## Crystals that contain vanadium: densities of states near the Fermi level

In this exercise we work with 12 crystals that contain vanadium, whose densities of states near the Fermi level were computed at the r2SCAN level in VASP. All geometries come from an earlier relaxation with PBEsol. Keep in mind that the mean atomic mass follows from the formula alone.

```
crystal           DOS within 0.2 eV of the Fermi level (states/eV per atom)  mean atomic mass (u)
NbV (P2_1/m)                                                          1.469                  71.9
V6NiGe (Pm-3)                                                         1.018                  54.6
VRh2Sn (I4/mmm)                                                       0.757                  93.9
VFeSi2 (P2_1)                                                         0.729                  40.7
VFeN2 (P-4m2)                                                         0.696                  33.7
VGe3 (Pm-3n)                                                          0.464                  67.2
TiTa2VC4 (C2/m)                                                       0.400                  63.6
V3Se4 (C2/m)                                                          0.357                  67.0
ScVSiGe (Pmc2_1)                                                      0.352                  49.2
Hf2VC3 (I4/mmm)                                                       0.344                  74.0
VW2CN2 (Cm)                                                           0.326                  76.4
CsVCuN2 (P-4m2)                                                       0.322                  55.1
```

At the top of the range stands NbV, with a density of states near the Fermi level of 1.469 states/eV per atom. At the bottom stands CsVCuN2, with 0.322 states/eV per atom. Within this table, density of states near the Fermi level and mean atomic mass show no clear relation. Among the crystals, 3 contain carbon. Their mean density of states near the Fermi level is 0.357 states/eV per atom, while that of the others is 0.685 states/eV per atom.